### Young's modulus, band gap and bulk modulus for a set of crystals that contain barium

The Young's modulus, band gap and bulk modulus of 7 crystals that contain barium were calculated with LDA in SIESTA 5.4.2, and the results are collected in the following table.

\begin{tabular}{lrrrr}
\hline
crystal & structure & Young's modulus (GPa) & band gap (eV) & bulk modulus (GPa) \\
\hline
BaCl2 & fluorite & 37 & 5.628 & 39.0 \\
BaBiClO2 & Cmcm & 57 & 3.179 & 50.0 \\
Ba4Sb2O & I4/mmm & 60 & 0.663 & 45.2 \\
Ba3MgO4 & Pm-3m & 122 & 0.482 & 91.7 \\
BaAlS2F & P4/mmm & 146 & 0.000 & 85.4 \\
Ba2GaSbO6 & P4/mmm & 266 & 0.000 & 157.6 \\
BaSrNb2O6 & P4/mmm & 267 & 0.000 & 206.5 \\
\hline
\end{tabular}

Band gap and Young's modulus are negatively correlated in this set: crystals whose band gap is larger mostly have a lower Young's modulus.